The following table summarises the work function and mean nearest-neighbour distance obtained so far for 8 sheets that contain titanium. Every value comes from a calculation with PBE, run in VASP 6.6.1.

<table>
<tr><th>crystal</th><th>work function (eV)</th><th>mean nearest-neighbour distance (Å)</th></tr>
<tr><td>TiSnSeS3</td><td>5.915</td><td>2.49</td></tr>
<tr><td>ZrTiTaS6</td><td>5.406</td><td>2.47</td></tr>
<tr><td>TiVS4</td><td>5.709</td><td>2.38</td></tr>
<tr><td>TiTa4S10</td><td>5.933</td><td>2.46</td></tr>
<tr><td>ZrTiTe4</td><td>4.877</td><td>2.82</td></tr>
<tr><td>ZrTiTe2Se2</td><td>5.047</td><td>2.68</td></tr>
<tr><td>TiSnPTe2</td><td>4.809</td><td>2.72</td></tr>
<tr><td>ZrTiVS6</td><td>5.889</td><td>2.42</td></tr>
</table>

The largest work function in the table belongs to TiTa4S10 (5.933 eV), and the smallest to TiSnPTe2 (4.809 eV). On the whole, crystals with a larger mean nearest-neighbour distance tend to have a smaller work function, although the trend is not without exceptions. The comparison between TiSnSeS3 and TiVS4 runs the other way. Although the mean nearest-neighbour distance of TiSnSeS3 is larger, at 2.49 Å against 2.38 Å, its work function is larger, at 5.915 eV against 5.709 eV. If we group together the 5 crystals that contain sulfur, their mean work function comes to 5.770 eV, while the other crystals average 4.911 eV.